# Minimum direct gaps of crystals that contain tellurium

This table holds calculated minimum direct gaps of 9 crystals that contain tellurium. Method: HSE06@PBE, program: GPAW. Atomic positions and cells were first relaxed with PBE+D3(BJ). Mean atomic mass is fixed by the formula, so it is not a result of these calculations.

```
crystal             mean atomic mass (u)  minimum direct gap (eV)
Al8Te2Se3S3 (P3m1)                    50                     1.85
WTeSe (P3m1)                         130                     1.09
Li2TeO3 (C2/c)                        32                     4.84
P2TeO8 (C2/m)                         29                     2.76
W3MoTe4Se4 (Cm)                      123                     1.32
WMoTe3S (Cm)                         116                     1.42
P2TeO8 (Pnnm)                         29                     1.59
In8Te2Se5S (P3m1)                    100                     0.77
InTe (P-6m2)                         121                     0.72
```

Where the minimum direct gap is larger, the mean atomic mass is usually lower. Compare WTeSe and InTe: the minimum direct gap is larger for WTeSe (1.09 eV, against 0.72 eV), but the mean atomic mass is higher (130 u, against 121 u). W3MoTe4Se4 and In8Te2Se5S likewise go against the tendency. The minimum direct gap of W3MoTe4Se4 is larger (1.32 eV against 0.77 eV), and still its mean atomic mass is higher (123 u against 100 u). Li2TeO3 has the largest minimum direct gap in the table, 4.84 eV, and InTe the smallest, 0.72 eV. Split by whether they contain oxygen, the crystals give mean minimum direct gap values of 3.06 eV (3 crystals) and 1.20 eV (the rest).